### Results for point defects in crystals that contain silicon: change in volume per atom, distance to the site's neighbours and substitution energy

For this table we calculated the change in volume per atom, distance to the site's neighbours and substitution energy of 15 point defects in crystals that contain silicon, using PBEsol as implemented in Quantum ESPRESSO.

```
crystal	crystal structure	defect	change in volume (%)	mean distance to neighbours (Å)	substitution energy (eV)
Si3GeC2	C222_1	N-doped, cell of 24 atoms	-0.7	1.938	-0.703
Si3Ge2C	P3m1	P-doped, cell of 24 atoms	-1.7	2.287	-0.496
HfSiS	P4/nmm	Zr-doped, −1% biaxial strain in the (001) plane, cell of 24 atoms	0.2	2.708	-0.235
Ba2SiTe4	P2_1/m	Sr-doped, cell of 28 atoms	-0.9	3.430	0.451
TiTaSi2	Immm	Nb-doped, cell of 32 atoms	0.6	2.814	0.564
Si	diamond	B-doped, cell of 32 atoms	-3.0	2.053	0.577
Si3C	P-4m2	P-doped, cell of 32 atoms	-0.3	1.929	0.592
Si5Ge	P2/m	Al-doped, cell of 24 atoms	0.5	2.424	0.846
NbSiC2	P3m1	In-doped, cell of 36 atoms	0.7	2.192	1.384
NiSi3P4	Fmm2	Tl-doped, +0.75% biaxial strain in the (110) plane, cell of 32 atoms	1.4	2.514	1.657
TaNbSi2C4	P3m1	In-doped, cell of 32 atoms	2.7	2.181	1.880
Zr3Ti2Si3	P6_3/mcm	Ag-doped, cell of 32 atoms	0.5	2.762	2.111
SiC	P6_3mc	Ga-doped, cell of 32 atoms	1.2	1.990	2.581
ZnSiO3	R32	Ga-doped, cell of 40 atoms	1.6	1.989	3.600
Si2SnN4	P2_1/m	Sb-doped, cell of 28 atoms	4.4	2.011	5.770
```

We see no clear connection between distance to the site's neighbours and substitution energy across these crystals. If you sort by distance to the site's neighbours, Sr-doped Ba2SiTe4 comes out on top with 3.430 Å, while P-doped Si3C sits at the bottom with 1.929 Å. We treat the defects as neutral and take the pure elements as the source and sink for added or removed atoms.